## Table of mean nearest-neighbour distance, formation energy and density for crystals that contain molybdenum

This entry holds the mean nearest-neighbour distance, formation energy and density of 14 crystals that contain molybdenum, as calculated with r2SCAN in VASP 6.6.1.

```json
[
  {"crystal": "V3MoO8 (Cm)", "mean nearest-neighbour distance (Å)": 1.82, "formation energy (eV/atom)": -2.45, "density (g/cm³)": 4.552},
  {"crystal": "SrMoSnO6 (P312)", "mean nearest-neighbour distance (Å)": 2.01, "formation energy (eV/atom)": -2.35, "density (g/cm³)": 5.075},
  {"crystal": "Na2MoO3 (C2/m)", "mean nearest-neighbour distance (Å)": 2.08, "formation energy (eV/atom)": -2.00, "density (g/cm³)": 4.751},
  {"crystal": "Ti3Nb2MoN6 (P4/mmm)", "mean nearest-neighbour distance (Å)": 2.12, "formation energy (eV/atom)": -1.39, "density (g/cm³)": 6.995},
  {"crystal": "V5MoN6 (P-6m2)", "mean nearest-neighbour distance (Å)": 2.07, "formation energy (eV/atom)": -1.24, "density (g/cm³)": 6.826},
  {"crystal": "Ti3Mo3C2N4 (P3m1)", "mean nearest-neighbour distance (Å)": 2.15, "formation energy (eV/atom)": -0.91, "density (g/cm³)": 7.003},
  {"crystal": "TaNbMo4P6 (Cm)", "mean nearest-neighbour distance (Å)": 2.47, "formation energy (eV/atom)": -0.80, "density (g/cm³)": 7.834},
  {"crystal": "TaMoN2 (P6_3/mmc)", "mean nearest-neighbour distance (Å)": 2.18, "formation energy (eV/atom)": -0.79, "density (g/cm³)": 12.172},
  {"crystal": "Ta3Mo3C2N (P3)", "mean nearest-neighbour distance (Å)": 2.11, "formation energy (eV/atom)": -0.53, "density (g/cm³)": 12.327},
  {"crystal": "Mo5B6 (Cmmm)", "mean nearest-neighbour distance (Å)": 2.05, "formation energy (eV/atom)": -0.46, "density (g/cm³)": 8.322},
  {"crystal": "MoSnSe4 (Imma)", "mean nearest-neighbour distance (Å)": 2.57, "formation energy (eV/atom)": -0.39, "density (g/cm³)": 5.696},
  {"crystal": "CrMo2SiN4 (P-6m2)", "mean nearest-neighbour distance (Å)": 2.04, "formation energy (eV/atom)": -0.26, "density (g/cm³)": 7.533},
  {"crystal": "WMo3 (P2/m)", "mean nearest-neighbour distance (Å)": 2.73, "formation energy (eV/atom)": 0.00, "density (g/cm³)": 12.419},
  {"crystal": "WMo3 (P4/mmm)", "mean nearest-neighbour distance (Å)": 2.73, "formation energy (eV/atom)": 0.00, "density (g/cm³)": 12.480}
]
```

Broadly, a higher formation energy comes with a higher density in this table, although the pattern is not strict. The tendency does not hold for MoSnSe4 and TaNbMo4P6. Although MoSnSe4 has the higher formation energy, -0.39 eV/atom compared with -0.80 eV/atom, its density of 5.696 g/cm³ is lower than the 7.834 g/cm³ of TaNbMo4P6. CrMo2SiN4 likewise does not follow the pattern when set beside TaMoN2. With -0.26 eV/atom against -0.79 eV/atom, its formation energy is higher, while its density is lower: 7.533 g/cm³ for CrMo2SiN4 and 12.172 g/cm³ for TaMoN2. The formation energy hardly separates TaNbMo4P6 (-0.80 eV/atom) from TaMoN2 (-0.79 eV/atom), while the density does: 7.834 g/cm³ compared with 12.172 g/cm³. Among the 3 crystals that contain oxygen, the mean formation energy is -2.27 eV/atom, compared with -0.62 eV/atom for the remaining ones.